## Table of distance to the site's neighbours and change in volume per atom for a set of point defects in crystals that contain calcium

Listed below are the distance to the site's neighbours and change in volume per atom of 11 point defects in crystals that contain calcium. All values are calculated, with PBEsol as the method and SIESTA as the program.

```json
[
  {"crystal": "CaB6", "crystal structure": "Pm-3m", "defect": "4.17% C", "mean distance to neighbours (Å)": 1.670, "change in volume (%)": -1.8},
  {"crystal": "Ba2CaOsO6", "crystal structure": "Fm-3m", "defect": "16.7% N", "mean distance to neighbours (Å)": 1.752, "change in volume (%)": 1.0},
  {"crystal": "Ca3ZnCu2O6", "crystal structure": "P2/m", "defect": "16.7% N", "mean distance to neighbours (Å)": 1.790, "change in volume (%)": 4.6},
  {"crystal": "CaWO4", "crystal structure": "I4_1/a", "defect": "Ta-doped, cell of 24 atoms", "mean distance to neighbours (Å)": 1.873, "change in volume (%)": -0.5},
  {"crystal": "CaCuO2", "crystal structure": "P4/mmm", "defect": "12.5% Ag", "mean distance to neighbours (Å)": 2.040, "change in volume (%)": 1.9},
  {"crystal": "Ca3Cu2Cl2O4", "crystal structure": "I4/mmm", "defect": "25% P", "mean distance to neighbours (Å)": 2.229, "change in volume (%)": 16.7},
  {"crystal": "CaF2", "crystal structure": "I4/mmm", "defect": "12.5% O, −2% biaxial strain in the (001) plane", "mean distance to neighbours (Å)": 2.360, "change in volume (%)": 1.6},
  {"crystal": "BaCa2SbN", "crystal structure": "P4/mmm", "defect": "25% O", "mean distance to neighbours (Å)": 2.573, "change in volume (%)": -0.9},
  {"crystal": "CaPt2", "crystal structure": "cubic Laves", "defect": "25% Au", "mean distance to neighbours (Å)": 2.722, "change in volume (%)": 3.2},
  {"crystal": "CaAuAs", "crystal structure": "P6_3/mmc", "defect": "12.5% La", "mean distance to neighbours (Å)": 3.227, "change in volume (%)": 0.6},
  {"crystal": "CaLi2", "crystal structure": "cubic Laves", "defect": "Ba-doped, cell of 24 atoms", "mean distance to neighbours (Å)": 3.722, "change in volume (%)": 2.7}
]
```

Among all entries, the change in volume per atom is largest for Ca3Cu2Cl2O4 with 25% P, with 16.7 %, and smallest for CaB6 with 4.17% C, with -1.8 %. For these crystals, distance to the site's neighbours and change in volume per atom appear to vary independently of each other. A distinction can be drawn between the 3 crystals that contain copper, with a mean change in volume per atom of 7.7 %, and the rest, with 0.7 %.